For 8 crystals that contain tellurium, the table gives the refractive index, effective hole mass, bulk modulus and elastic constant C44, as calculated with PBE in Quantum ESPRESSO 7.5.

| crystal | structure | long-wavelength refractive index | hole mass (mₑ) | bulk modulus (GPa) | C44 (GPa) |
|---|---|---|---|---|---|
| BeTe | zinc blende | 2.735 | 0.284 | 57 | 50 |
| Y2Te2S | P-6m2 | 2.702 | 0.243 | 48 | 11 |
| MgTe | rock salt | 2.987 | 0.449 | 46 | 30 |
| Y2Te2Se | P-6m2 | 2.735 | 0.222 | 45 | 10 |
| MgTe | wurtzite | 2.354 | 0.457 | 34 | 11 |
| MgTe | zinc blende | 2.357 | 0.417 | 34 | 17 |
| SrTe | rock salt | 2.442 | 0.353 | 32 | 15 |
| Li2Te | antifluorite | 2.229 | 0.472 | 26 | 21 |

Crystals with a higher bulk modulus mostly have a higher refractive index as well. This does not hold for BeTe and MgTe (rock salt). The bulk modulus of BeTe, 57 GPa, exceeds the 46 GPa of MgTe (rock salt), but the refractive index of BeTe is lower: 2.735 against 2.987. The bulk modulus is highest for BeTe (57 GPa) and lowest for Li2Te (26 GPa).